All 13 crystals that contain silicon in the table were calculated in the unnamed code with PBE, and the Young's modulus and density given are the resulting values.

| crystal | structure | Young's modulus (GPa) | density (g/cm³) |
|---|---|---|---|
| Li2CdSiTe4 | I-4 | 28.7 | 4.356 |
| SiGeSnO6 | P1 | 50.2 | 3.822 |
| SiSn3 | P-4m2 | 64.5 | 4.961 |
| Zn2SiGeAs4 | I-4 | 98.6 | 4.833 |
| SiGe | Imm2 | 133.1 | 3.806 |
| Si2Ge | P3m1 | 140.1 | 3.328 |
| Y2Si2O7 | P2_1/m | 148.8 | 3.960 |
| Co3NiSi8 | Pm-3m | 189.4 | 4.931 |
| La2Si2O7 | Fd-3m | 235.8 | 5.803 |
| Ti2NiPdSi2 | P2_1/m | 238.4 | 6.231 |
| Ti2NiIrSi2 | P2_1/m | 250.2 | 7.979 |
| Si4PbC5 | R3m | 324.6 | 5.272 |
| W3MoSi8 | Cmmm | 435.4 | 8.841 |

The Young's modulus and the density go roughly together in this table, in that a higher Young's modulus usually comes with a higher density. This does not hold for Si2Ge and Li2CdSiTe4. The Young's modulus of Si2Ge is higher (140.1 GPa against 28.7 GPa), but its density of 3.328 g/cm³ is lower than the 4.356 g/cm³ of Li2CdSiTe4. Likewise, Y2Si2O7 and SiSn3 do not follow the trend. The Young's modulus of Y2Si2O7 is higher, at 148.8 GPa against 64.5 GPa for SiSn3, yet the density of Y2Si2O7, 3.960 g/cm³, is lower than that of SiSn3, 4.961 g/cm³. In this set, Li2CdSiTe4 has the lowest Young's modulus, at 28.7 GPa, and W3MoSi8 the highest Young's modulus, at 435.4 GPa. It should be kept in mind that this sort of calculation does not establish whether the crystals can be made, and some are purely hypothetical.